The table covers 8 films with (001) faces. Its columns give the mean nearest-neighbour distance, band gap and electron affinity, computed with PBEsol in GPAW 26.7.0.

| crystal | crystal structure | film | mean nearest-neighbour distance (Å) | band gap (eV) | electron affinity (eV) |
|---|---|---|---|---|---|
| SnO2(001) | Pa-3 | 10.2 Å | 2.03 | 0.7 | 6.68 |
| ZnO(001) | rock salt | 8.5 Å | 2.12 | 0.8 | 4.42 |
| Zn3SbP5(001) | – | 14 Å, Sb at the surface | 2.26 | 1.2 | 3.22 |
| CsBSe3(001) | P2_1/c | 8.9 Å | 2.33 | 1.6 | 2.92 |
| Hf3Si2O10(001) | – | 8 Å, Si at the surface | 1.82 | 3.4 | 3.90 |
| RbBr(001) | rock salt | 13.6 Å | 3.40 | 4.3 | 1.61 |
| BaBr2(001) | Pnma | 4.9 Å | 3.18 | 5.0 | 2.40 |
| NaF(001) | rock salt | 13.9 Å | 2.31 | 5.8 | 1.02 |

The band gap ranges from 0.7 eV for SnO2(001) to 5.8 eV for NaF(001). Crystals with a larger band gap tend to have a smaller electron affinity. The rule is not strict.

Hf3Si2O10(001) and Zn3SbP5(001) break the pattern. With 3.4 eV against 1.2 eV, Hf3Si2O10(001) has the larger band gap. Its electron affinity of 3.90 eV is larger than the 3.22 eV of Zn3SbP5(001). Split the table in two. The 3 crystals that contain oxygen have a mean band gap of 1.6 eV. The others have a mean of 3.6 eV.